**Computed gap between filled and empty levels and maximum atomic spin moment of selected cobalt-doped crystals that contain oxygen**

VASP 6.6.1 calculations at the PBEsol level gave the gap between filled and empty levels and maximum atomic spin moment of 10 cobalt-doped crystals that contain oxygen shown in the table.

```
crystal    crystal structure                      defect  gap between filled and empty levels (eV)  max. spin moment of an atom (μB)
LiO                 P6_3/mmc  Co-doped, cell of 72 atoms                                     0.591                               1.7
RbAgO                 I4/mmm  Co-doped, cell of 36 atoms                                     0.388                               1.8
Ti2GaCuO6                 R3  Co-doped, cell of 40 atoms                                     0.344                               1.9
FeBO3                   R-3c  Co-doped, cell of 40 atoms                                     0.336                               3.8
LaCrO3                  R-3c  Co-doped, cell of 40 atoms                                     0.264                               2.5
LiBO2                  I-42d  Co-doped, cell of 32 atoms                                     0.184                               2.8
AlGa2InO6                 Cm  Co-doped, cell of 30 atoms                                     0.123                               2.8
BaNiO3                P6_3mc  Co-doped, cell of 30 atoms                                     0.000                               0.6
AlGaO3                   R-3  Co-doped, cell of 40 atoms                                     0.000                               2.9
CsLiMoO4               F-43m  Co-doped, cell of 28 atoms                                     0.000                               2.0
```

No clear relation between the gap between filled and empty levels and the maximum atomic spin moment can be seen in this table. Of all crystals in the table, Co-doped FeBO3 has the largest maximum atomic spin moment, at 3.8 μB. Co-doped BaNiO3 has the smallest, at 0.6 μB.